Calculated values of shear modulus and Debye temperature for 17 crystals that contain oxygen follow. Method: SevenNet-0, program: SevenNet 0.13.0. Mean atomic mass comes from the formula, not from the calculations.

| crystal | shear modulus (GPa) | elastic Debye temperature (K) | mean atomic mass (u) |
|---|---|---|---|
| BaCaSn2O6 (Fm-3m) | 81 | 503.1 | 51.08 |
| ScTaO4 (Cmmm) | 81 | 507.6 | 48.32 |
| SrCaSn2O6 (P4/mmm) | 79 | 518.8 | 46.11 |
| Sr3TiRu2O9 (Cmmm) | 63 | 474.1 | 43.79 |
| Y3GaO6 (R3) | 57 | 459.6 | 43.24 |
| AlGa2Cu3O6 (C2/m) | 54 | 461.2 | 37.76 |
| Ba2CeRuO6 (Fm-3m) | 50 | 368.4 | 61.18 |
| LuTaO4 (C2/m) | 46 | 330.7 | 69.99 |
| TaNbV2O8 (C222) | 41 | 395.3 | 41.98 |
| Ca3SeO2 (P-3m1) | 38 | 411.1 | 38.53 |
| YSc2InO6 (Cm) | 30 | 355.9 | 38.96 |
| NaLiMgC2O6 (R3) | 26 | 487.8 | 15.84 |
| Si2Sb3AsO14 (P3) | 23 | 320.9 | 36.02 |
| TaAuO4 (P2/c) | 21 | 214.9 | 73.65 |
| Pb3BPO3 (P6_3/mmc) | 21 | 203.1 | 88.92 |
| Ba3InO (Pm-3m) | 15 | 174.6 | 108.56 |
| TiSiP2O (Cc) | 14 | 286.9 | 30.78 |

Of all entries, SrCaSn2O6 reaches the highest Debye temperature (518.8 K), while Ba3InO has the lowest (174.6 K). A higher Debye temperature tends to go with a higher shear modulus in this set. Compare NaLiMgC2O6 with Ba2CeRuO6: Debye temperature 487.8 K and 368.4 K, shear modulus 26 GPa and 50 GPa. Here the higher Debye temperature comes with the lower shear modulus. The 3 crystals that contain calcium have a mean Debye temperature of 477.7 K, the others one of 360.1 K.